For 6 crystals of three elements, the table gives the band gaps as calculated in SIESTA at the WC level. The geometries used here come from earlier relaxations with PBEsol. Unlike the other columns, the mean atomic mass is fixed by the formula alone.

```
crystal          band gap (eV)  mean atomic mass (u)
Al3GaO6 (R-3)            4.786                    25
CoNi2Pt (Pmmm)           0.000                    93
ZrHfO4 (I4_1/a)          4.183                    56
HfTiO4 (P-4m2)           2.375                    48
Co2NiRh3 (R32)           0.000                    81
Mn2SnS4 (Cmmm)           0.000                    51
```

Averaged over the 3 crystals that contain oxygen, the band gap is 3.781 eV. For the rest it is 0.000 eV. Crystals with a higher mean atomic mass mostly have a smaller band gap. The tendency does not hold for ZrHfO4 and HfTiO4. Although ZrHfO4 has a higher mean atomic mass (56 u against 48 u), its band gap of 4.183 eV is larger than the 2.375 eV of HfTiO4.